# A comparison of density, formation energy and volume per atom across crystals of space group Amm2

The density, formation energy and volume per atom shown below were computed for 10 crystals of space group Amm2 using r2SCAN in VASP 6.6.1.

| crystal | density (g/cm³) | formation energy (eV/atom) | volume per atom (Å³) |
|---|---|---|---|
| ZnCd3Te4 | 5.7 | −0.552 | 33.508 |
| Ta3VSe10 | 5.1 | −0.456 | 32.075 |
| In4Ag3 | 8.5 | 0.001 | 21.794 |
| In3Cu2Sn | 7.8 | 0.086 | 20.863 |
| Zn3CdO4 | 5.7 | −1.483 | 13.516 |
| K3TaNb2O9 | 5.4 | −2.868 | 12.919 |
| Ni5PdGe3 | 9.2 | −0.275 | 12.362 |
| Hf2Ni8AsP3 | 9.7 | −0.736 | 12.175 |
| TaNbVN3 | 10.0 | −1.319 | 10.137 |
| Ta3V2N5 | 11.9 | −1.310 | 9.986 |

In terms of volume per atom, the table spans from Ta3V2N5, at 9.986 Å³, up to ZnCd3Te4, at 33.508 Å³. A larger volume per atom generally goes along with a lower density in this set.

An example of an exception is provided by In4Ag3 and K3TaNb2O9. The volume per atom is larger for In4Ag3 (21.794 Å³) than for K3TaNb2O9 (12.919 Å³), but the density is higher for In4Ag3, at 8.5 g/cm³ against 5.4 g/cm³. Comparing In4Ag3 with K3TaNb2O9, the larger volume per atom of In4Ag3 would by itself lower its density. Its mean atomic mass of 111.8 u, however, exceeds the 41.9 u of K3TaNb2O9, and since density is the ratio of the two, In4Ag3 ends up the denser.